Band gaps computed for a set of crystals of space group Pm that contain sulfur

We ran PBEsol calculations in GPAW on 8 crystals of space group Pm that contain sulfur and collected their band gaps in the table below. We list the mean atomic mass for reference only, since it comes from the formula and not from the calculations. The band gaps here come from PBEsol, which usually gives values below the measured ones.

```
crystal	mean atomic mass (u)	band gap (eV)
Mn3HgSeS3	68	0.00
Cd2Ag4GeSnS8	69	0.33
LiLu2AgS4	74	1.97
Cd2Sn2SeS3	80	0.00
Lu2CuAgS4	81	1.46
Sn2Pb2TeSeS2	115	0.00
Zn2Hg2Te3S	118	0.00
Zn2Pb2Te3S	120	0.31
```

Do not look for a trend between the mean atomic mass and the band gap here, because the table does not show one. Split the table in two: the 3 crystals that contain silver average 1.25 eV in band gap, and the rest average 0.06 eV. Although Cd2Sn2SeS3 and Lu2CuAgS4 are close in mean atomic mass (80 u and 81 u), they are well apart in band gap (0.00 eV and 1.46 eV).